Computed density and volume per atom across crystals of space group P-3m1

We report the density and volume per atom of 9 crystals of space group P-3m1, calculated at the PET-MAD-S 1.6 level with UPET. The mean atomic mass is not a calculated result but follows directly from the formula.

```
crystal     density (g/cm³)  mean atomic mass (u)  volume per atom (Å³)
LaYO3                 6.146                 55.16                14.903
Ta2NbCo9             11.670                 82.10                11.682
HfAl2CdO6             6.532                 44.09                11.208
Sn2PbSe3              6.687                113.59                28.205
TaCrWC               13.610                107.20                13.079
AlGaCu2O4             5.735                 35.97                10.415
SrCaCu2Sb2            5.590                 83.05                24.673
CoIr2Si6              7.813                 67.99                14.450
In3Pt2               12.127                146.92                20.118
```

Among these crystals, Sn2PbSe3 has the largest volume per atom (28.205 Å³) and AlGaCu2O4 the smallest (10.415 Å³). Crystals with a larger volume per atom tend to have a higher mean atomic mass as well. The trend does not hold for LaYO3 and Ta2NbCo9. Although LaYO3 has the larger volume per atom (14.903 Å³ versus 11.682 Å³), its mean atomic mass of 55.16 u is lower than the 82.10 u of Ta2NbCo9. The mean volume per atom comes to 12.175 Å³ across the 3 crystals that contain oxygen, and to 18.701 Å³ across the others.